Table of mean nearest-neighbour distance, band gap and formation energy for crystals that contain sodium

The table lists mean nearest-neighbour distance, band gap and formation energy for 14 crystals that contain sodium, calculated with LAK in VASP.

| crystal | structure | mean nearest-neighbour distance (Å) | band gap (eV) | formation energy (eV/atom) |
|---|---|---|---|---|
| NaS4I | I4_1/amd | 2.36 | 0.0 | -0.163 |
| NaSiNO | R3m | 1.77 | 0.4 | -0.714 |
| NaCuSe | P4/nmm | 2.70 | 0.9 | -0.721 |
| Na2CaIN | P4/mmm | 2.62 | 0.6 | -0.756 |
| Na2PdO6 | R-3 | 1.71 | 0.6 | -0.762 |
| NaAgO | I4/mmm | 2.18 | 1.5 | -1.043 |
| NaAgCl2 | R-3m | 2.80 | 3.3 | -1.514 |
| NaCoO2 | R-3m | 2.05 | 2.1 | -1.735 |
| Na2IBr | P4/mmm | 3.09 | 4.7 | -1.743 |
| Cs2NaCl3 | P-3m1 | 3.18 | 5.2 | -2.204 |
| Na2MoO4 | spinel | 1.95 | 4.8 | -2.374 |
| Na4WMoO8 | F-43m | 1.95 | 4.9 | -2.409 |
| Na2WO4 | spinel | 1.96 | 5.6 | -2.444 |
| NaTaO3 | R3c | 2.01 | 3.9 | -3.009 |

The highest formation energy belongs to NaS4I, at -0.163 eV/atom, and the lowest formation energy to NaTaO3, at -3.009 eV/atom. On the whole, the band gap is smaller for crystals whose formation energy is higher. An exception: Cs2NaCl3 has a higher formation energy than NaTaO3 (-2.204 eV/atom against -3.009 eV/atom), yet its band gap is larger (5.2 eV against 3.9 eV). Although NaCoO2 and Na2IBr almost match in formation energy, at -1.735 eV/atom and -1.743 eV/atom, their band gaps differ clearly, at 2.1 eV and 4.7 eV.